Computed net spin moment per atom and mean nearest-neighbour distance of films that contain magnesium

This table gives computed net spin moment per atom and mean nearest-neighbour distance for 12 films that contain magnesium. The calculations used PBEsol as implemented in GPAW.

```
crystal,crystal structure,film,net moment per atom (μB),mean nearest-neighbour distance (Å)
Mg2ZnFeO4(110),–,"8 Å, Fe at the surface",0.491,2.1118
MgMn2InGe2(100),–,"8 Å, In at the surface",0.813,2.5523
MgFeF4(010),Cmmm,13.7 Å,0.667,1.9807
MgMn2GaGe2(100),–,"8 Å, Ga at the surface",0.824,2.5284
Mg3Zn5Ni2O10(11-20),–,"8 Å, Ni at the surface",0.200,2.0148
Mg3Ni2O5(110),–,"7 Å, Ni at the surface",0.400,2.0202
LaMgTi2(111),–,"9 Å, Ti at the surface",0.699,2.9398
Mg5Zn3Cu2O10(11-20),–,"8 Å, Cu at the surface",0.100,1.9073
MgMn2AlGe2(001),–,"12 Å, Mg at the surface",0.613,2.5469
MgCoF4(010),Cmmm,9.9 Å,0.500,1.9720
MgMn2ZnGe2(100),–,"8 Å, Zn at the surface",0.772,2.5147
MgMnGe(100),–,"8 Å, Mg at the surface",0.734,2.5272
```

- The net spin moment per atom spans from 0.100 μB for Mg5Zn3Cu2O10(11-20) to 0.824 μB for MgMn2GaGe2(100).
- We observe a positive trend between the mean nearest-neighbour distance and the net spin moment per atom. Exceptions may occur.
- An exception appears for Mg2ZnFeO4(110) and MgFeF4(010). Their mean nearest-neighbour distances are 2.1118 Å and 1.9807 Å, so the mean nearest-neighbour distance of Mg2ZnFeO4(110) is larger. Their net spin moments per atom are 0.491 μB and 0.667 μB, so the net spin moment per atom of Mg2ZnFeO4(110) is smaller.
- The mean net spin moment per atom is 0.298 μB over the 4 crystals that contain oxygen. It is 0.703 μB over the remaining crystals.
- A similar mean nearest-neighbour distance does not imply a similar net spin moment per atom here. MgFeF4(010) and Mg3Zn5Ni2O10(11-20) have mean nearest-neighbour distances of 1.9807 Å and 2.0148 Å but net spin moments per atom of 0.667 μB and 0.200 μB.